## Crystals of space group Amm2 and their Young's modulus, minimum optical phonon frequency and bulk modulus

We ran MACE-MPA-0 calculations in MACE on 10 crystals of space group Amm2, and what you see in the table are the resulting Young's modulus, minimum optical phonon frequency and bulk modulus.

| crystal | Young's modulus (GPa) | min. optical phonon at Γ (cm⁻¹) | bulk modulus (GPa) |
|---|---|---|---|
| Ge3Pb4C | 42 | 28.9 | 43.4 |
| BaSrCu2O4 | 92 | 61.7 | 85.3 |
| Zn2Be | 99 | 66.4 | 86.7 |
| Hf3Ti3Al2Au | 110 | 57.5 | 123.7 |
| Al4P3N | 115 | 111.0 | 98.1 |
| NiPt2Ge2 | 134 | 48.8 | 154.4 |
| HfTiFe2H2 | 155 | 97.6 | 155.8 |
| Fe3Pd2Re3 | 201 | 81.2 | 199.4 |
| PdWMoSi3 | 203 | 70.4 | 213.8 |
| HfTiSi4 | 262 | 131.2 | 150.4 |

The Young's modulus spans from 42 GPa for Ge3Pb4C up to 262 GPa for HfTiSi4. A crystal with a higher bulk modulus here usually also has a higher Young's modulus, though it isn't a strict rule. Against the trend, HfTiFe2H2 has a higher bulk modulus than HfTiSi4, 155.8 GPa against 150.4 GPa, and a Young's modulus that is lower, 155 GPa against 262 GPa.